## Effective electron mass and volume per atom of crystals of three elements, as calculated

The table below lists 19 crystals of three elements with their effective electron mass and volume per atom. All of these values come from r2SCAN+D4 calculations run in VASP.

```
crystal                   electron mass (mₑ)  volume per atom (Å³)
Ba3MgO4 (Pm-3m)                         0.30                19.041
Zn2NCl (P3m1)                           0.11                16.349
MgB2H8 (P4_2nm)                         0.60                 8.326
AgNO2 (Imm2)                            1.70                12.914
BaMg3O4 (Pm-3m)                         0.27                13.428
Sb2TeSe2 (R3m)                          1.00                29.099
MgSiSb2 (Pna2_1)                        0.37                30.038
LiSbO3 (R-3)                            0.45                11.073
Al2Ga3As5 (R3m)                         0.09                22.561
KCdF3 (cubic perovskite)                0.47                16.928
LiBiO2 (P4mm)                           0.92                13.950
Al2Ga3P5 (R3m)                          0.36                20.128
BiSb3Te6 (Pm)                           0.12                33.667
Al2Ga3N5 (R3m)                          0.24                10.924
Ga2SeS (R3m)                            0.40                23.069
GaBN2 (P-4m2)                           0.46                 8.383
BiSI (Pnma)                             0.36                31.447
Cd3H4O5 (P-3m1)                         0.28                10.509
Si2SeS3 (P-3m1)                         0.39                19.189
```

In this table there is no clear connection between the volume per atom and the effective electron mass. The effective electron mass in Al2Ga3N5 0.24 mₑ, Al2Ga3P5 0.36 mₑ, Al2Ga3As5 0.09 mₑ, where one element steps down its group, neither increases nor decreases throughout. Of all the crystals here, AgNO2 has the largest effective electron mass, at 1.70 mₑ, and Al2Ga3As5 has the smallest, at 0.09 mₑ.